## Results for films with (11-20) faces: electron affinity, ionisation energy and band gap

The table lists the electron affinity, ionisation energy and band gap of 8 films with (11-20) faces, calculated with r2SCAN+D3(BJ)-ATM in the unnamed code. Before these calculations, all structures had been relaxed with r2SCAN.

```
crystal             crystal structure    film  electron affinity (eV)  ionisation energy (eV)  band gap (eV)
LiNbO2(11-20)                P6_3/mmc   5.7 Å                    2.58                   2.783          0.204
AlGa4As5(11-20)                   R3m   8.0 Å                    3.97                   5.306          1.341
Cd3Hg2Se2S3(11-20)                R3m   8.6 Å                    4.46                   5.901          1.437
GaInS3(11-20)                     R3c   9.5 Å                    5.28                   6.780          1.502
AlGa2AsP2(11-20)                 P3m1   7.9 Å                    4.10                   5.606          1.503
ZnCdSe2(11-20)                   P3m1  10.3 Å                    3.96                   5.987          2.030
Zn4SeS3(11-20)                   P3m1   9.6 Å                    3.32                   6.199          2.875
TiO2(11-20)                    P6_222  12.4 Å                    3.98                   7.625          3.646
```

TiO2(11-20) has the largest band gap in the table, 3.646 eV, and LiNbO2(11-20) the smallest, 0.204 eV. As a rule, the ionisation energy is higher for the crystals whose band gap is larger. ZnCdSe2(11-20) departs from the tendency relative to GaInS3(11-20): a larger band gap (2.030 eV against 1.502 eV) with a lower ionisation energy (5.987 eV against 6.780 eV).